Computed density, bulk modulus, Poisson's ratio and Debye temperature across crystals that contain selenium

This table covers 12 crystals that contain selenium. Their density, bulk modulus, Poisson's ratio and Debye temperature come from GFN1-xTB calculations run in tblite.

| crystal | density (g/cm³) | bulk modulus (GPa) | Poisson's ratio | elastic Debye temperature (K) |
|---|---|---|---|---|
| BeSe (rock salt) | 4.87 | 100.0 | 0.1644 | 559.6 |
| Mo6SbSe8 (R-3) | 6.98 | 59.0 | 0.2872 | 246.0 |
| Be6Te5Se (Cm) | 5.15 | 86.4 | 0.2198 | 407.7 |
| Nb2Mo2SeS5 (Pm) | 5.88 | 70.8 | 0.2368 | 352.9 |
| ZrSe2 (I4_1/amd) | 5.32 | 46.5 | 0.2647 | 247.1 |
| BeSe (zinc blende) | 4.29 | 87.8 | 0.1873 | 513.0 |
| Be4Te3Se (P-4m2) | 5.07 | 86.3 | 0.2192 | 413.6 |
| Be6TeSe5 (Cm) | 4.49 | 86.7 | 0.1950 | 484.1 |
| LiW6Se8 (R-3) | 9.85 | 61.5 | 0.3289 | 192.3 |
| Nb2Mo2Se5S (Pm) | 7.12 | 65.1 | 0.2469 | 293.4 |
| ZrSe2 (P2_1/c) | 5.92 | 45.7 | 0.2590 | 243.9 |
| BeSe (wurtzite) | 4.29 | 88.7 | 0.1898 | 513.2 |

Where the Poisson's ratio is higher, the Debye temperature is usually lower. Mo6SbSe8 and ZrSe2 (P2_1/c) run against this tendency: Mo6SbSe8 has the higher Poisson's ratio (0.2872 against 0.2590), yet its Debye temperature is higher, 246.0 K against 243.9 K. At 559.6 K, the Debye temperature of BeSe (rock salt) is the highest in the set, and at 192.3 K, that of LiW6Se8 is the lowest.